## Calculated volume per atom and formation energy for a set of crystals that contain gold

The table below gives the volume per atom and formation energy of 18 crystals that contain gold, all calculated with PBE+D3(BJ) in CP2K.

| crystal | volume per atom (Å³) | formation energy (eV/atom) |
|---|---|---|
| AgAuS (Fddd) | 20.6 | -0.03 |
| AgAuTe (Fddd) | 26.2 | 0.08 |
| InAu (P4/mmm) | 20.4 | -0.11 |
| CuAuSn8 (C222) | 24.9 | -0.02 |
| CdAu2GeO4 (P-3m1) | 13.5 | -0.41 |
| Au2IBr (Amm2) | 28.2 | -0.12 |
| In3Ag2Au (Amm2) | 20.4 | 0.00 |
| InAgAu2 (P-6m2) | 21.5 | 0.01 |
| AuBiBr4 (Cmmm) | 32.6 | -0.59 |
| InAu (CsCl type) | 20.4 | -0.08 |
| AgAuPb8 (C222) | 29.0 | 0.04 |
| AlAuO2 (P4/mmm) | 12.6 | -1.07 |
| AgAu2Sb (P-6m2) | 21.7 | 0.11 |
| AuBiCl4 (Cmmm) | 28.7 | -0.67 |
| AuPb4 (Ccce) | 29.0 | 0.00 |
| AlAuPbAs2 (Pmmm) | 27.5 | 0.29 |
| InAu (R-3m) | 22.0 | -0.11 |
| AgAuSe (Fddd) | 22.4 | 0.07 |

Of the crystals in the table, AlAuPbAs2 has the highest formation energy, 0.29 eV/atom, and AlAuO2 the lowest formation energy, -1.07 eV/atom. For this set, the volume per atom and the formation energy appear unrelated.